A computational survey of surface energy and mean nearest-neighbour distance in films with (001) faces

The surface energy and mean nearest-neighbour distance of 17 films with (001) faces were determined by PET-OMat-S calculations in UPET and are presented below.

| crystal | crystal structure | film | surface energy (J/m²) | mean nearest-neighbour distance (Å) |
|---|---|---|---|---|
| Co2C(001) | Pnnm | 4.2 Å | 2.503 | 1.842 |
| Fe2N(001) | Pbcn | 4.7 Å | 1.483 | 1.857 |
| FeB(001) | Cmcm | 10.3 Å | 3.028 | 1.947 |
| HfN(001) | rock salt | 9.1 Å | 1.103 | 2.196 |
| TaNb2C3(001) | I4/mmm | 20.2 Å | 1.222 | 2.199 |
| CoSbS(001) | P2_13 | 11.7 Å | 0.784 | 2.324 |
| InN(001) | rock salt | 13.9 Å | 0.667 | 2.336 |
| RuGe(001) | P2_13 | 4.8 Å | 1.249 | 2.427 |
| Ga2Ni3Sn2(001) | C2/m | 14.7 Å | 0.834 | 2.460 |
| TiMoSi4(001) | P2/c | 11.8 Å | 1.852 | 2.493 |
| FeSbTe(001) | P2_1/c | 17.6 Å | 0.702 | 2.504 |
| BaNi2As2(001) | C2/m | 11.9 Å | 0.503 | 2.509 |
| GaSb(001) | Pa-3 | 11.3 Å | 0.340 | 2.655 |
| LiBr(001) | rock salt | 8.3 Å | 0.098 | 2.683 |
| ScZn2(001) | I4_1/amd | 17.7 Å | 0.855 | 2.714 |
| Au4Pd(001) | C2/m | 6.0 Å | 0.875 | 2.792 |
| PbTe(001) | rock salt | 12.9 Å | 0.102 | 3.083 |

In general, the mean nearest-neighbour distance is smaller where the surface energy is higher, although the relation is not strict. One departure from the trend concerns Au4Pd(001) and InN(001): the surface energy of Au4Pd(001) is higher (0.875 J/m² versus 0.667 J/m²), yet its mean nearest-neighbour distance (2.792 Å) is larger than that of InN(001) (2.336 Å).